**A table of volume per atom and transverse speed of sound for crystals of two elements**

In this example we consider 10 crystals of two elements. For each of them the volume per atom and transverse speed of sound were calculated at the rev-vdW-DF2 level using CP2K, and the results are collected in the following table.

| crystal | structure | volume per atom (Å³) | transverse speed of sound (km/s) |
|---|---|---|---|
| ScB2 | P6/mmm | 9.94 | 7.279 |
| GaIr3 | Cu3Au type | 14.43 | 2.162 |
| CeO2 | fluorite | 13.59 | 3.055 |
| Al2Cu | antifluorite | 16.13 | 3.670 |
| BP | wurtzite | 11.76 | 7.436 |
| PbS | NiAs type | 27.95 | 1.871 |
| GeSn | wurtzite | 30.22 | 2.282 |
| TiOs | CsCl type | 14.63 | 3.211 |
| Pd3Pb | Cu3Au type | 17.41 | 1.910 |
| InSe | rock salt | 25.91 | 1.632 |

When we compare transverse speed of sound and volume per atom, we find that they tend to move in opposite directions: a higher transverse speed of sound mostly goes with a smaller volume per atom. The tendency does not hold for every pair. Compare Al2Cu and GaIr3: Al2Cu has the higher transverse speed of sound (3.670 km/s against 2.162 km/s), while its volume per atom is larger (16.13 Å³ against 14.43 Å³). GeSn and Pd3Pb likewise do not follow the pattern. Of the two, GeSn has the higher transverse speed of sound (2.282 km/s, compared with 1.910 km/s for Pd3Pb). Its volume per atom, however, is larger, with 30.22 Å³ for GeSn and 17.41 Å³ for Pd3Pb. Among these crystals, the volume per atom is largest for GeSn and smallest for ScB2, with values of 30.22 Å³ and 9.94 Å³ respectively.